Here are 6 crystals with the rutile structure with their minimum optical phonon frequency, lattice parameter c and mean nearest-neighbour distance. Every value comes from an LDA calculation in the unnamed plane-wave code.

```
crystal	min. optical phonon at Γ (cm⁻¹)	c (Å)	mean nearest-neighbour distance (Å)
SiO2	218	2.66	1.754
MoO2	132	2.67	1.942
TiO2	96	2.92	1.928
RuO2	180	3.07	1.918
HfO2	94	3.19	2.065
CeO2	36	3.59	2.224
```

A larger lattice parameter c usually comes with a lower minimum optical phonon frequency here, with some exceptions. The trend fails for RuO2 and MoO2. RuO2 leads in lattice parameter c, 3.07 Å to 2.67 Å, and yet its minimum optical phonon frequency of 180 cm⁻¹ is higher than the 132 cm⁻¹ of MoO2. Looking at lattice parameter c, the range runs from 2.66 Å for SiO2 up to 3.59 Å for CeO2. Same lattice parameter c roughly, 2.66 Å for SiO2 and 2.67 Å for MoO2, but a clear gap in minimum optical phonon frequency, 218 cm⁻¹ against 132 cm⁻¹.